Crystals that contain tantalum: volume per atom and minimum direct gap

The following table collects volume per atom and minimum direct gap for 10 crystals that contain tantalum. These are calculated values, obtained with RPBE using SIESTA. The mean atomic mass in the table is not a result of the calculations. It follows directly from the formula. Measured volumes are usually slightly smaller than those from RPBE, and measured densities correspondingly slightly higher.

```
crystal             volume per atom (Å³)  minimum direct gap (eV)  mean atomic mass (u)
TaAlO4 (P-4m2)                     10.25                    2.930                 45.32
Na2TaNbO6 (R3)                     12.65                    2.547                 41.58
KNaTa2O6 (P4/mmm)                  13.02                    2.253                 52.00
Ba2TaAlO6 (Fm-3m)                  13.25                    3.540                 57.86
K2TaNbO6 (P4/mmm)                  13.28                    1.818                 44.80
NaTaO3 (R-3)                       13.81                    4.671                 50.39
Ta2O5 (Cmmm)                       14.29                    2.753                 63.13
Cs2TaNbO6 (P4/mmm)                 14.50                    1.341                 63.57
Ta3SbO10 (Pmm2)                    14.51                    1.101                 58.90
TaNbTl6O8 (Amm2)                   22.56                    1.368                101.76
```

Of all the crystals listed, TaNbTl6O8 has the largest volume per atom, at 22.56 Å³. The smallest volume per atom belongs to TaAlO4, at 10.25 Å³. Crystals with a higher mean atomic mass tend to have a larger volume per atom as well. An exception is KNaTa2O6. Its mean atomic mass (52.00 u) is higher than that of K2TaNbO6 (44.80 u), while its volume per atom (13.02 Å³) is smaller than that of K2TaNbO6 (13.28 Å³).